Listed: density, mean nearest-neighbour distance and formation energy of 9 crystals that contain antimony. All values were calculated with PBEsol in VASP 6.6.1.

| crystal | structure | density (g/cm³) | mean nearest-neighbour distance (Å) | formation energy (eV/atom) |
|---|---|---|---|---|
| Sc2GaPt8Sb | R3m | 14.681 | 2.6960 | -0.593 |
| BiSbTe4 | P-6m2 | 7.496 | 3.1092 | 0.045 |
| EuGeSb2 | P3m1 | 6.001 | 2.7576 | -0.036 |
| GeSb2Se4 | I-4m2 | 5.898 | 2.7918 | -0.170 |
| Y3Sb2P | Immm | 5.688 | 2.9123 | -1.311 |
| Al2Sb4As3N3 | P3m1 | 5.409 | 2.3379 | 0.150 |
| Al3GaSb4 | Amm2 | 4.539 | 2.6608 | -0.109 |
| LiSbS2 | I4_1/amd | 4.078 | 2.6887 | -0.722 |
| Al3SbP2 | I-4m2 | 3.168 | 2.4366 | -0.360 |

Crystals with a larger mean nearest-neighbour distance mostly have a higher density as well. Against the tendency, the density of Y3Sb2P is lower than that of Sc2GaPt8Sb (5.688 g/cm³ against 14.681 g/cm³), although Y3Sb2P has the larger mean nearest-neighbour distance (2.9123 Å against 2.6960 Å).

An exception is also observed between LiSbS2 and Al2Sb4As3N3. With mean nearest-neighbour distance values of 2.6887 Å and 2.3379 Å, the larger mean nearest-neighbour distance belongs to LiSbS2. However, the density of LiSbS2 (4.078 g/cm³) is lower than that of Al2Sb4As3N3 (5.409 g/cm³). The mean nearest-neighbour distance ranges from 2.3379 Å for Al2Sb4As3N3 to 3.1092 Å for BiSbTe4.